### Status of the maximum gap near the Fermi level and substitution energy calculations for phosphorus-doped crystals that contain sulfur

In this round I calculated maximum gap near the Fermi level and substitution energy for 10 phosphorus-doped crystals that contain sulfur using the unnamed plane-wave code with rVV10, and I list the values here.

```
crystal,crystal structure,defect,max. gap near the Fermi level (eV),substitution energy (eV)
W2Mo2Te5Se2S,Cm,"P-doped, cell of 24 atoms",0.320,0.1
W3MoS8,P-6m2,"P-doped, cell of 36 atoms",0.326,1.8
Al3Ga5Se4S4,P3m1,"P-doped, cell of 48 atoms",0.353,1.8
Hf2PtS6,P-3m1,"P-doped, cell of 36 atoms",0.424,2.6
Zr2Hf3SeS9,Cm,"P-doped, cell of 30 atoms",0.484,2.6
Bi2S2O,Cmme,"P-doped, cell of 30 atoms",0.544,2.0
W4Se7S,Pm,"P-doped, cell of 24 atoms",0.567,1.0
W2Mo2TeS7,Cm,"P-doped, cell of 24 atoms",0.572,1.7
W2SeS3,P3m1,"P-doped, cell of 24 atoms",0.713,1.7
GeS,Pnma,"P-doped, cell of 32 atoms",1.128,1.8
```

I compared P-doped W2Mo2Te5Se2S and P-doped W3MoS8, whose maximum gap near the Fermi level is almost the same at 0.320 eV and 0.326 eV. Their substitution energy, however, is clearly different, 0.1 eV for the first and 1.8 eV for the second. I see no clear relation between maximum gap near the Fermi level and substitution energy in this table. Each defect here is neutral, and its energy assumes that atoms are exchanged with the pure elements.